Cadmium-doped crystals: distance to the site's neighbours, change in volume per atom and substitution energy

For 8 cadmium-doped crystals, the distance to the site's neighbours, change in volume per atom and substitution energy were calculated with SevenNet-0 using SevenNet 0.13.0. The results are collected in the following table.

```
crystal,crystal structure,defect,mean distance to neighbours (Å),change in volume (%),substitution energy (eV)
LiMg7,P-6m2,"Cd-doped, +0.5% biaxial strain in the (0001) plane, cell of 24 atoms",3.15,-0.69,-0.3
Li5Tl2,R-3m,"Cd-doped, cell of 28 atoms",3.09,-0.72,0.1
Al2CuAu,P2_1/m,"Cd-doped, cell of 32 atoms",2.89,0.88,1.0
InAlSb2,R3m,"Cd-doped, −1% biaxial strain in the (0001) plane, cell of 28 atoms",2.81,-0.25,-0.1
Al2Ga2Sb3As,R3m,"Cd-doped, cell of 32 atoms",2.78,0.94,0.2
Al3CoAg2,P3m1,"Cd-doped, cell of 24 atoms",2.53,1.86,1.2
AlGa2InO6,R3,"Cd-doped, cell of 40 atoms",2.26,3.33,6.4
AlGa5N6,P3m1,"Cd-doped, cell of 48 atoms",2.17,1.62,3.3
```

Crystals with a larger distance to the site's neighbours tend to have a smaller change in volume per atom, although the relation is not strict. The trend does not hold for all pairs. The distance to the site's neighbours of Cd-doped LiMg7 is larger than that of Cd-doped Li5Tl2 (3.15 Å against 3.09 Å), but its change in volume per atom is larger (-0.69 % against -0.72 %). The distance to the site's neighbours ranges from 2.17 Å for Cd-doped AlGa5N6 to 3.15 Å for Cd-doped LiMg7. For the rest of the table the mean distance to the site's neighbours is 2.89 Å, whereas for the 3 crystals that contain gallium it is 2.40 Å. Each defect is taken as neutral. The energies assume that atoms are exchanged with the pure elements.